**Calculated elastic constant C12, lattice parameter a and shear modulus for crystals with the cubic Laves structure**

For 13 crystals with the cubic Laves structure, the elastic constant C12, lattice parameter a and shear modulus below were calculated with PBE in VASP 6.6.1.

```
crystal,C12 (GPa),a (Å),shear modulus (GPa)
CaIr2,136,7.58,62.69
CaPt2,103,7.71,58.82
NaPt2,90,7.58,67.68
TaZn2,89,7.11,93.88
NbZn2,81,7.14,85.73
CaPd2,75,7.74,37.53
ZrZn2,70,7.40,53.73
CaNi2,68,7.20,42.47
ScAl2,38,7.59,69.10
YAl2,34,7.87,59.77
LaAl2,32,8.14,46.92
CaAl2,28,8.01,42.40
CsHg2,8,9.77,3.16
```

Where the shear modulus is higher, the lattice parameter a is mostly smaller. ScAl2 runs against this: its shear modulus is higher than that of CaNi2 (69.10 GPa against 42.47 GPa), but its lattice parameter a is larger (7.59 Å against 7.20 Å). The shear modulus ranges from 3.16 GPa for CsHg2 to 93.88 GPa for TaZn2.